Calculated density and volume per atom of crystals of space group P-3m1

Here the calculated density and volume per atom are shown for 12 crystals of space group P-3m1. The values come from PBE calculations carried out in VASP. The mean atomic mass in the table is not a result of the calculations. It follows directly from the chemical formula.

| crystal | mean atomic mass (u) | density (g/cm³) | volume per atom (Å³) |
|---|---|---|---|
| Na2B3 | 15.7 | 1.9 | 13.4 |
| Si3C4 | 18.9 | 3.2 | 9.9 |
| Be2Cl3 | 24.9 | 2.4 | 17.3 |
| MnCo2N2 | 40.2 | 7.6 | 8.8 |
| Ga2S5 | 42.8 | 2.1 | 33.3 |
| InB2As3 | 60.2 | 5.2 | 19.1 |
| ZnSn2N2 | 66.2 | 6.7 | 16.4 |
| Ta2H3 | 73.0 | 13.9 | 8.7 |
| Hf2SiOF2 | 73.2 | 9.4 | 12.9 |
| Zn5Cd2Te | 84.9 | 7.0 | 20.1 |
| AlIn2Sb2As | 95.8 | 6.3 | 25.2 |
| In2Au3 | 164.1 | 12.4 | 22.0 |

- In this table, a higher density mostly goes along with a higher mean atomic mass.
- AlIn2Sb2As and MnCo2N2 are one counterexample. The density of MnCo2N2 (7.6 g/cm³) is higher than that of AlIn2Sb2As (6.3 g/cm³), but the mean atomic mass of MnCo2N2 (40.2 u) is lower than that of AlIn2Sb2As (95.8 u).
- Density depends on the mean atomic mass and the volume per atom, and for AlIn2Sb2As the second of these decides the outcome. Each atom occupies 25.2 Å³, compared with 8.8 Å³ in MnCo2N2, which makes AlIn2Sb2As the less dense crystal despite its heavier atoms.
- The highest density in the table belongs to Ta2H3 (13.9 g/cm³), and the lowest to Na2B3 (1.9 g/cm³).